**Computed minimum direct gaps of selected crystals of space group R3m**

Here we collect calculated minimum direct gaps for 17 crystals of space group R3m. The calculations used G0W0@PBE and were run in VASP 6.6.1. Before these calculations, the structures were relaxed with a different method, PBEsol. The mean atomic mass is included for reference. It is fixed by the formula, not computed.

```
crystal     mean atomic mass (u)  minimum direct gap (eV)
MgPbTeSe                   109.5                      1.5
Sc2Ni2SnTe                  75.6                      1.0
HfTiPb2O6                   73.7                      3.9
ZrHfSn2O6                   60.3                      3.6
Al4As3P                     45.5                      2.9
RbBrO3                      42.7                      6.2
LiCoSeO                     40.2                      1.1
InBN2                       38.4                      1.6
AlInO3                      38.0                      4.2
ZrSiC2                      35.8                      1.4
ScZnGaO4                    34.9                      4.2
ScGaO3                      32.5                      3.4
CuCSN                       30.4                      3.3
ScAlO3                      24.0                      6.4
KHO                         18.7                      6.3
NaHO                        13.3                      6.3
LiHO                         8.0                      7.8
```

The minimum direct gap and the mean atomic mass tend to move in opposite directions here: a larger minimum direct gap usually comes with a lower mean atomic mass. The trend does not hold for HfTiPb2O6 and ZrSiC2. The minimum direct gap is 3.9 eV for HfTiPb2O6 and 1.4 eV for ZrSiC2, while the mean atomic mass is 73.7 u and 35.8 u respectively, so the mean atomic mass of HfTiPb2O6 is higher. Of all the crystals listed, LiHO has the largest minimum direct gap, at 7.8 eV. The smallest value belongs to Sc2Ni2SnTe, at 1.0 eV. The mean minimum direct gap is 6.8 eV for the 3 crystals that contain hydrogen and 3.2 eV for all others.